# Calculated band gaps of crystals of space group P3m1

For 7 crystals of space group P3m1, the band gaps were computed with PBE+D3, using GPAW 26.7.0. The results are given in the table. All structures used here were first relaxed with r2SCAN+D3(BJ). No calculation was needed for the mean atomic mass, since it follows from the formula.

```
crystal     band gap (eV)  mean atomic mass (u)
B2PN                  0.0                 16.65
Al2PN                 0.0                 24.74
Hg2GeSnO5             0.0                 74.72
Ga7InSe8              0.8                 77.17
GePbP2                0.2                 85.44
GaIn3Te2S2            0.5                 91.69
SnPbP2                0.6                 96.96
```

The band gap and the mean atomic mass tend to go together in this table: a larger band gap usually comes with a higher mean atomic mass. Compare Ga7InSe8 with GaIn3Te2S2. Although Ga7InSe8 has the larger band gap (0.8 eV versus 0.5 eV), its mean atomic mass of 77.17 u is lower than the 91.69 u of GaIn3Te2S2.

Band gaps calculated with PBE+D3 are usually smaller than measured ones.